### Poisson's ratio, Young's modulus and volume per atom of crystals that contain indium

10 crystals that contain indium were calculated with PBEsol in the unnamed plane-wave code. The table gives their Poisson's ratio, Young's modulus and volume per atom.

```json
[
  {"crystal": "In5Sb4As", "structure": "R3m", "Poisson's ratio": 0.30, "Young's modulus (GPa)": 55, "volume per atom (Å³)": 33.31},
  {"crystal": "Ga3In5Sb8", "structure": "I-4m2", "Poisson's ratio": 0.29, "Young's modulus (GPa)": 57, "volume per atom (Å³)": 32.34},
  {"crystal": "GaIn5SbP5", "structure": "Pmm2", "Poisson's ratio": 0.30, "Young's modulus (GPa)": 78, "volume per atom (Å³)": 25.82},
  {"crystal": "AlIn4As2P3", "structure": "R3m", "Poisson's ratio": 0.29, "Young's modulus (GPa)": 81, "volume per atom (Å³)": 25.39},
  {"crystal": "Al3InBAs5", "structure": "R3m", "Poisson's ratio": 0.29, "Young's modulus (GPa)": 94, "volume per atom (Å³)": 22.03},
  {"crystal": "In4NiAg", "structure": "P4/mmm", "Poisson's ratio": 0.34, "Young's modulus (GPa)": 75, "volume per atom (Å³)": 21.14},
  {"crystal": "TmInAg2", "structure": "Heusler", "Poisson's ratio": 0.38, "Young's modulus (GPa)": 56, "volume per atom (Å³)": 20.47},
  {"crystal": "YInCu2", "structure": "Heusler", "Poisson's ratio": 0.31, "Young's modulus (GPa)": 113, "volume per atom (Å³)": 17.47},
  {"crystal": "Sc2AlIn3N6", "structure": "Cm", "Poisson's ratio": 0.34, "Young's modulus (GPa)": 142, "volume per atom (Å³)": 14.10},
  {"crystal": "Sc3Ga2InN6", "structure": "C2/m", "Poisson's ratio": 0.28, "Young's modulus (GPa)": 274, "volume per atom (Å³)": 10.82}
]
```

Where the Young's modulus is higher, the volume per atom is usually smaller. The trend breaks for GaIn5SbP5 and TmInAg2. Although the Young's modulus of GaIn5SbP5 is higher, at 78 GPa against 56 GPa, its volume per atom of 25.82 Å³ is larger than the 20.47 Å³ of TmInAg2.

The same holds for AlIn4As2P3 and In4NiAg. With 81 GPa, AlIn4As2P3 has a higher Young's modulus than In4NiAg at 75 GPa, but its volume per atom of 25.39 Å³ is larger than the value of 21.14 Å³ found for In4NiAg. The volume per atom ranges from 10.82 Å³ for Sc3Ga2InN6 to 33.31 Å³ for In5Sb4As.